Listed are 6 point defects in crystals that contain oxygen with their gap between filled and empty levels and maximum atomic spin moment, as calculated by DD-RSH-CAM in the unnamed plane-wave code. The crystal structures had been relaxed beforehand with PBEsol.

```
crystal    crystal structure                        defect  gap between filled and empty levels (eV)  max. spin moment of an atom (μB)
SiO2                      C2                      12.5% Sb                                     5.525                               0.2
ZrO2                  P2_1/c    Rh-doped, cell of 24 atoms                                     3.518                               0.7
NiO                     R-3m    Mn-doped, cell of 28 atoms                                     3.512                               4.4
Ba2LaNbO6               I4/m  La vacancy, cell of 39 atoms                                     2.001                               0.7
BaNiO3                P6_3mc    Co-doped, cell of 30 atoms                                     1.162                               1.2
KNbO3                   P4mm    Hf-doped, cell of 30 atoms                                     0.000                               0.2
```

Values of the gap between filled and empty levels range from 0.000 eV for Hf-doped KNbO3 to 5.525 eV for SiO2 with 12.5% Sb. The maximum atomic spin moment and the gap between filled and empty levels do not appear to be related in any clear way here.